### Calculation of density and band gap for crystals that contain oxygen

For 11 crystals that contain oxygen, the density and band gap were calculated with PBE using SIESTA, and the values are given below.

| crystal | structure | density (g/cm³) | band gap (eV) |
|---|---|---|---|
| Ta2O5 | Cmmm | 7.43 | 2.03 |
| Cr2NiO4 | Imma | 5.24 | 0.00 |
| SrTaO3 | cubic perovskite | 7.82 | 0.00 |
| Ba2HgO3 | C2/c | 7.20 | 1.32 |
| KLaCrO4 | I4mm | 5.21 | 0.00 |
| LiTaO3 | R-3c | 7.17 | 3.12 |
| SrNbCrPbO6 | F-43m | 7.03 | 0.77 |
| Ga2O3 | C2/c | 4.61 | 2.22 |
| Sr4ZrHf2SnO12 | P2/m | 6.55 | 3.57 |
| ZnCuO2 | C2/m | 6.76 | 0.00 |
| ZnCdO2 | P3m1 | 5.98 | 0.00 |

The density of Ba2HgO3, 7.20 g/cm³, is close to that of LiTaO3, 7.17 g/cm³. The band gap, however, is 1.32 eV for Ba2HgO3 and 3.12 eV for LiTaO3. No consistent trend of the band gap with the density could be identified in the table. The 3 crystals that contain chromium have a mean band gap of 0.26 eV. For the others, the mean is 1.53 eV. It is known that PBE usually gives volumes slightly larger than measured, which leads to densities that are slightly too low.